Calculated formation energy and maximum atomic spin moment of crystals that contain platinum

The following 9 crystals that contain platinum are listed with their formation energy and maximum atomic spin moment, as calculated with PBE in the program Quantum ESPRESSO. Mean atomic masses are given for reference. They follow from the chemical formulas and are not results of the calculations.

```
crystal     structure  mean atomic mass (u)  formation energy (eV/atom)  max. spin moment of an atom (μB)
Ag4PtIr3        P-6m2                   150                        0.28                             0.359
NiCu3PtIr        P3m1                   106                        0.01                             0.657
Ni9PtRu2       P4/mmm                    77                        0.07                             1.082
CoNi9Pt2       P4/mmm                    81                       -0.04                             1.932
Co2Ni8PdPt         Pm                    74                        0.00                             1.944
FeNi3Pt          I4mm                    85                       -0.04                             2.799
FeNi3Pd3Pt      P-4m2                    93                       -0.04                             3.212
MnFe2Ni8Pt       P4mm                    69                       -0.14                             3.352
MnFe4Pd2Pt       Pmmm                    86                       -0.02                             3.477
```

Of the crystals in the table, MnFe4Pd2Pt has the largest maximum atomic spin moment at 3.477 μB, and Ag4PtIr3 has the smallest, at 0.359 μB. The formation energy and the maximum atomic spin moment broadly move in opposite directions: where the formation energy is higher, the maximum atomic spin moment is mostly smaller. MnFe4Pd2Pt and CoNi9Pt2 go against this tendency. The formation energy of MnFe4Pd2Pt is higher (-0.02 eV/atom against -0.04 eV/atom), while its maximum atomic spin moment is larger: 3.477 μB against 1.932 μB. Taking the 4 crystals that contain iron as a group, their mean maximum atomic spin moment is 3.210 μB. The remaining crystals average 1.195 μB.